# Isotopically pure lattice thermal conductivity at 300 K and minimum direct gap for a set of crystals that contain selenium

Here we compare 19 crystals that contain selenium. For each one the table gives the isotopically pure lattice thermal conductivity at 300 K and minimum direct gap. The values come from PBEsol calculations in VASP. Not every crystal here is known to be makeable. These calculations do not settle that, and some crystals exist only on paper.

\begin{tabular}{lrrr}
\hline
crystal & structure & lattice thermal conductivity at 300 K, single isotopes (W/(m K)) & minimum direct gap (eV) \\
\hline
Mg2SeS & I-42d & 11.1 & 2.829 \\
RbLaSe2 & R-3m & 2.5 & 2.467 \\
RbLiSe & P4/nmm & 2.0 & 2.439 \\
MgSe & NiAs type & 5.1 & 2.365 \\
SiSe2 & I-42d & 5.0 & 2.329 \\
Mg4Se3S & Pm-3m & 9.0 & 1.888 \\
CsScSe2 & R-3m & 2.6 & 1.886 \\
La2Se3 & P-3m1 & 1.3 & 1.667 \\
ZnAl2Se4 & spinel & 9.2 & 1.565 \\
ScBSe3 & R-3c & 2.5 & 1.427 \\
Al2Se3 & R-3c & 6.2 & 1.381 \\
Mg2Zn2CdSe5 & I-4m2 & 6.8 & 1.359 \\
ZnCd2SeS2 & Imm2 & 9.7 & 1.029 \\
ZnCd2SeS2 & I-4m2 & 6.0 & 0.942 \\
MgCdSe2 & R-3m & 1.7 & 0.761 \\
Zn2HgSe2S & Imm2 & 2.9 & 0.370 \\
Cd2HgSeS2 & I-4m2 & 2.0 & 0.266 \\
MgHgSe2 & P3m1 & 2.1 & 0.252 \\
Zn5TeSeS3 & R3m & 9.4 & 0.205 \\
\hline
\end{tabular}

We find no clear link between the isotopically pure lattice thermal conductivity at 300 K and the minimum direct gap in these crystals. The 3 crystals that contain mercury have a mean isotopically pure lattice thermal conductivity at 300 K of 2.3 W/(m K). The others have a mean of 5.6 W/(m K).